Minimum direct gaps of crystals that contain oxygen

We look at the minimum direct gaps of 14 crystals that contain oxygen. The numbers are calculated, not measured. The method is LDA (VWN), and the program is FLEUR. Structure relaxation was done separately, with PBE. Unlike the other columns, the mean atomic mass is not computed. It is taken from the formula.

```
crystal             minimum direct gap (eV)  mean atomic mass (u)
PbTiO3 (P4mm)                         2.796                 60.61
InCu7O4 (C2/m)                        0.680                 51.97
ZrHfPb2O6 (P4/mmm)                    2.272                 78.01
Sc2ZnO4 (R3m)                         2.827                 31.33
LuTaO4 (P-4m2)                        2.604                 69.99
Ca2ZrTiO6 (P4/mmm)                    1.878                 31.52
Sc2O3 (P-3m1)                         3.780                 27.58
HfO2 (rutile)                         3.737                 70.16
BaSrZr2O6 (P4/mmm)                    3.411                 50.34
VAlO4 (Cmmm)                          0.155                 23.65
Sr2SnO4 (I4/mmm)                      2.818                 51.14
SnSiO4 (Cmmm)                         1.715                 35.13
GeO2 (I4_1/amd)                       2.414                 34.88
SrTi2SnO6 (P4/mmm)                    1.677                 39.81
```

The largest minimum direct gap in the table is that of Sc2O3. The smallest is that of VAlO4. The mean atomic mass and the minimum direct gap show no clear relation in this table. InCu7O4 and Sr2SnO4 are a useful pair. They share nearly the same mean atomic mass (51.97 u and 51.14 u). Yet their minimum direct gap is clearly different (0.680 eV and 2.818 eV).

These results do not tell us which crystals can be made. Some of the crystals exist only on paper.